Listed below are the work function and density of states near the Fermi level of 12 films with (110) faces, as calculated in VASP with BLYP. Prior to these calculations, the crystal structures were relaxed with PBEsol.

| crystal | crystal structure | film | work function (eV) | DOS within 0.2 eV of the Fermi level (states/eV per atom) |
|---|---|---|---|---|
| BaCaSi4(110) | C222_1 | 19.5 Å | 2.403 | 0.239 |
| ZrTi2N2O(110) | I4mm | 10.9 Å | 2.198 | 0.453 |
| Mn2PdPt(110) | Pmmm | 8.9 Å | 4.267 | 0.466 |
| TiH2(110) | fluorite | 7.7 Å | 3.011 | 0.504 |
| TiSiGe(110) | F222 | 8.4 Å | 3.696 | 0.569 |
| Al5Co2NiIr2(110) | – | 8 Å, Al at the surface | 4.103 | 0.599 |
| Al13Co6Ni3Pt2Ir6(110) | – | 8 Å, Pt at the surface | 4.484 | 0.628 |
| NbZn2Fe(110) | P4/mmm | 7.7 Å | 3.843 | 0.661 |
| MoSiGe(110) | I4mm | 6.9 Å | 3.833 | 0.704 |
| Al2RhRu(110) | P4/mmm | 6.3 Å | 4.356 | 0.755 |
| TiRu(110) | CsCl type | 6.5 Å | 4.242 | 0.758 |
| CoGe(110) | C2/m | 10.6 Å | 4.421 | 0.762 |

- The largest work function in the table belongs to Al13Co6Ni3Pt2Ir6(110), at 4.484 eV, while the smallest is that of ZrTi2N2O(110), at 2.198 eV.
- A tendency can be observed for the work function to be larger in crystals whose density of states near the Fermi level is higher, though not without exceptions.
- Compared with Mn2PdPt(110), MoSiGe(110) has the higher density of states near the Fermi level (0.704 states/eV per atom against 0.466 states/eV per atom) and nevertheless the smaller work function (3.833 eV against 4.267 eV), contrary to the tendency.
- A further exception is found for TiRu(110) and Al13Co6Ni3Pt2Ir6(110). Although TiRu(110) has the higher density of states near the Fermi level (0.758 states/eV per atom against 0.628 states/eV per atom), its work function of 4.242 eV is smaller than that of Al13Co6Ni3Pt2Ir6(110), which is 4.484 eV.
- The 3 crystals that contain cobalt have a mean work function of 4.336 eV, against 3.539 eV for the remaining crystals.